## Computed longitudinal speed of sound, density and elastic constant C13 across crystals that contain scandium

This table brings together the longitudinal speed of sound, density and elastic constant C13 of 9 crystals that contain scandium. The numbers come from calculations with SevenNet-l3i5 in SevenNet.

| crystal | longitudinal speed of sound (km/s) | density (g/cm³) | C13 (GPa) |
|---|---|---|---|
| ScCdGe (P6_3mc) | 3.916 | 6.2 | 48 |
| ScIn3N4 (P3m1) | 5.607 | 5.9 | 85 |
| Sc2AlBiO6 (R3) | 6.308 | 5.9 | 81 |
| Sc2InN3 (I4/mmm) | 7.622 | 5.7 | 117 |
| Y2Sc3InN6 (P3m1) | 7.595 | 5.5 | 99 |
| ScAlCu2O4 (P-3m1) | 6.769 | 4.7 | 98 |
| YSc2Ga2N5 (I-4m2) | 6.898 | 4.5 | 127 |
| Sc2TiAlO6 (P4/mmm) | 8.589 | 4.1 | 114 |
| Na3Sc3Ga2N6 (P-6) | 6.125 | 3.7 | 62 |

There is a general tendency for a higher longitudinal speed of sound to come with a higher elastic constant C13, with some exceptions. Compare YSc2Ga2N5 with Sc2TiAlO6: the elastic constant C13 is higher for YSc2Ga2N5 (127 GPa against 114 GPa), while the longitudinal speed of sound is lower (6.898 km/s against 8.589 km/s). The highest elastic constant C13 belongs to YSc2Ga2N5 and the lowest elastic constant C13 to ScCdGe, with 127 GPa and 48 GPa respectively.